## Formation energy and density computed for crystals of space group Ama2

For this table I ran UPET 0.3.1 with PET-MAD-S 1.6 on 18 crystals of space group Ama2 and took their formation energy and density from the output. Unlike the other columns, the mean atomic mass needs no calculation. The formula determines it.

```
crystal,formation energy (eV/atom),density (g/cm³),mean atomic mass (u)
Ba2SnS4,-1.72,4.02,74.52
LiTaAlP3,-0.44,4.26,51.30
ZnBeGeSnP4,-0.25,4.03,48.70
ZnSiP2,-0.35,3.39,38.85
In2CdTe4,-0.51,5.57,121.78
ZnGa2S4,-0.91,3.76,47.58
Sr2SnS4,-1.67,3.68,60.31
TaW3,0.04,18.25,183.12
ZrTa2Au,-0.13,14.46,162.52
In2CdS4,-0.78,4.25,67.18
W3Mo,0.11,16.71,161.87
Ca2SnS4,-1.57,3.15,46.73
SnPb2S4,-0.60,5.82,94.48
Zr2TaAu,-0.24,11.81,140.09
Ag2GePbS4,-0.30,5.18,77.98
GaInCdS4,-0.83,4.07,60.74
ZnCu2GeSe4,-0.44,5.52,72.62
ZnCu2GeTe4,-0.24,5.90,96.94
```

As far as I can see, formation energy and density tend to rise together here. Compare ZnBeGeSnP4 with SnPb2S4. The formation energy of ZnBeGeSnP4 is -0.25 eV/atom, that of SnPb2S4 -0.60 eV/atom, but the density of ZnBeGeSnP4, 4.03 g/cm³, is lower than that of SnPb2S4, 5.82 g/cm³. I averaged the formation energy separately: -1.05 eV/atom for the 8 crystals that contain sulfur, and -0.24 eV/atom for the rest. The formation energy goes down with each heavier member of the group: Ca2SnS4 -1.57 eV/atom, Sr2SnS4 -1.67 eV/atom, Ba2SnS4 -1.72 eV/atom.

I should add that these calculations say nothing about whether every one of these crystals can be made. Some are known only on paper.